## Comparing minimum optical phonon frequency and mean nearest-neighbour distance among crystals of space group R3m

In this example we consider 15 crystals of space group R3m. For each of them the minimum optical phonon frequency and mean nearest-neighbour distance were calculated at the PET-MAD-S 1.6 level using UPET 0.3.1, and the results are collected in the following table.

```
crystal	min. optical phonon at Γ (cm⁻¹)	mean nearest-neighbour distance (Å)
VWCO	159.02	2.10
GaInN2	107.11	2.00
Zr4HfCN4	86.72	2.28
Y2Hf3PC4	66.13	2.38
SrLi4TeC	63.27	2.42
AgAuSn	61.25	2.85
HgPbSeS	51.91	2.88
ZnCdSe2	43.46	2.50
ZnCdTe2	38.17	2.70
Al3In2SbAs4	34.33	2.51
Be3Cd4Te6Se	19.56	2.57
Cd2Hg5Se7	14.12	2.67
GeSn6Pb9	11.80	2.87
Cd3PbSe4	-25.01	2.69
Cs2GaTlI3F3	-41.70	2.71
```

The mean nearest-neighbour distance ranges from 2.00 Å for GaInN2 to 2.88 Å for HgPbSeS. Broadly speaking, the minimum optical phonon frequency decreases as the mean nearest-neighbour distance increases in this set, so that a larger mean nearest-neighbour distance generally means a lower minimum optical phonon frequency. Not every crystal fits this picture. For AgAuSn the mean nearest-neighbour distance is 2.85 Å, which is larger than the 2.57 Å of Be3Cd4Te6Se, but for Be3Cd4Te6Se the minimum optical phonon frequency is 19.56 cm⁻¹, and that of AgAuSn, 61.25 cm⁻¹, is higher. Another exception is found when HgPbSeS is compared with Cd2Hg5Se7. The mean nearest-neighbour distance of HgPbSeS is larger, at 2.88 Å compared with 2.67 Å for Cd2Hg5Se7, but its minimum optical phonon frequency of 51.91 cm⁻¹ is higher than the value of 14.12 cm⁻¹ for Cd2Hg5Se7.

It is customary to report imaginary phonon frequencies as negative values, and the table follows that practice. A negative frequency therefore shows that the structure is not stable in this form.